Computed lattice parameter c, density of states near the Fermi level and mean nearest-neighbour distance for a set of crystals of space group I4/mmm that contain silicon

For 6 crystals of space group I4/mmm that contain silicon, the lattice parameter c, density of states near the Fermi level and mean nearest-neighbour distance were computed with WC using SIESTA 5.4.2, and the results are collected in the following table.

<table>
<tr><th>crystal</th><th>c (Å)</th><th>DOS within 0.2 eV of the Fermi level (states/eV per atom)</th><th>mean nearest-neighbour distance (Å)</th></tr>
<tr><td>TiSi2</td><td>8.3750</td><td>0.757</td><td>2.62</td></tr>
<tr><td>ZrNi2Si2</td><td>9.6676</td><td>0.596</td><td>2.38</td></tr>
<tr><td>YRu2Si2</td><td>9.5421</td><td>0.534</td><td>2.53</td></tr>
<tr><td>NbSi2</td><td>8.2152</td><td>0.314</td><td>2.68</td></tr>
<tr><td>MoSi2</td><td>7.8558</td><td>0.087</td><td>2.60</td></tr>
<tr><td>WSi2</td><td>7.8408</td><td>0.084</td><td>2.60</td></tr>
</table>

Of the crystals listed, TiSi2 has the highest density of states near the Fermi level, 0.757 states/eV per atom, and WSi2 has the lowest density of states near the Fermi level, 0.084 states/eV per atom. A broad positive relation between density of states near the Fermi level and lattice parameter c is observed: a higher density of states near the Fermi level mostly goes with a larger lattice parameter c. This does not hold for TiSi2 compared with ZrNi2Si2. With a higher density of states near the Fermi level, 0.757 states/eV per atom versus 0.596 states/eV per atom, TiSi2 nonetheless has a smaller lattice parameter c, 8.3750 Å versus 9.6676 Å.